Below are 8 films with (11-20) faces with their band gap and ionisation energy. The values come from calculations with PBE+D3(BJ), run in GPAW. The structures were relaxed with LDA before these calculations.

| crystal | crystal structure | film | band gap (eV) | ionisation energy (eV) |
|---|---|---|---|---|
| RbLiO(11-20) | P6_3/mmc | 3.4 Å | 0.724 | 1.80 |
| SrAgAs(11-20) | P6_3/mmc | 8.9 Å | 0.284 | 3.60 |
| GaInBiAs(11-20) | P3m1 | 8.7 Å | 0.783 | 4.55 |
| SiGeSn2(11-20) | R3m | 4.2 Å, H-capped | 1.847 | 4.86 |
| GaInAsP(11-20) | R3m | 8.1 Å | 1.208 | 5.10 |
| AlInAsP(11-20) | R3m | 8.1 Å | 1.296 | 5.34 |
| GaAlP2(11-20) | P3m1 | 9.6 Å | 1.742 | 5.54 |
| ZnCdSe2(11-20) | R3m | 8.1 Å | 1.690 | 5.65 |

Of these crystals, ZnCdSe2(11-20) has the highest ionisation energy, at 5.65 eV. RbLiO(11-20) has the lowest ionisation energy, at 1.80 eV. Most pairs of crystals follow one pattern. The one with the higher ionisation energy also has the larger band gap. An exception is AlInAsP(11-20). It has a higher ionisation energy than SiGeSn2(11-20) (5.34 eV and 4.86 eV), yet a smaller band gap (1.296 eV and 1.847 eV). Averaged over the 3 crystals that contain phosphorus, the ionisation energy is 5.33 eV. For the others it is 4.09 eV.